## Volume per atom, density, formation energy and shear modulus of crystals of space group Cm

This table brings together 18 crystals of space group Cm and reports their volume per atom, density, formation energy and shear modulus, which we compute with PET-OMat-S in UPET.

```
crystal        volume per atom (Å³)  density (g/cm³)  formation energy (eV/atom)  shear modulus (GPa)
W2MoSi5Ge                     13.92            8.968                     −0.3013                  151
Zr2Ti3MoN6                    10.60            6.609                     −1.5121                  126
ScAl2GaN4                     11.90            3.919                     −1.2087                   80
AlInB10As12                   15.82            5.024                      0.1142                   75
ZrNb3C2                       14.93            7.304                     −0.5178                   66
Fe3CoNiPd                     12.15            8.917                      0.0025                   60
FeCo3Si2                      10.82            7.390                     −0.3891                   59
YZr2Al3Ni3                    16.69            5.842                     −0.6316                   51
TaNbAl4Ni2                    14.78            7.009                     −0.2502                   49
AlBSbAs                       21.31            4.568                      0.1772                   44
AlGa3In2P6                    22.61            3.988                     −0.3767                   41
AlGa2As3                      23.72            4.564                     −0.3807                   39
Al3In3As4P2                   25.37            4.293                     −0.3540                   33
Al2In4Sb3P3                   29.00            4.635                     −0.1820                   26
Sr2Ca2LiGaAs4                 26.54            3.953                     −0.9736                   22
KSrAl2Au2                     25.16            6.320                     −0.3548                   19
GaIn7Sb7N                     32.43            5.567                     −0.0056                   18
Cd3TeSeS                      30.56            5.216                     −0.5623                   15
```

- W2MoSi5Ge has the highest shear modulus in the table, 151 GPa, and Cd3TeSeS the lowest, 15 GPa.
- Crystals with a higher shear modulus tend to have a smaller volume per atom.
- One exception involves W2MoSi5Ge and FeCo3Si2. Although W2MoSi5Ge has the higher shear modulus, with 151 GPa against 59 GPa, its volume per atom of 13.92 Å³ is larger than that of FeCo3Si2, 10.82 Å³.
- Of the crystals in the table, 3 contain zirconium. Their mean shear modulus is 81 GPa, against 49 GPa for the remainder.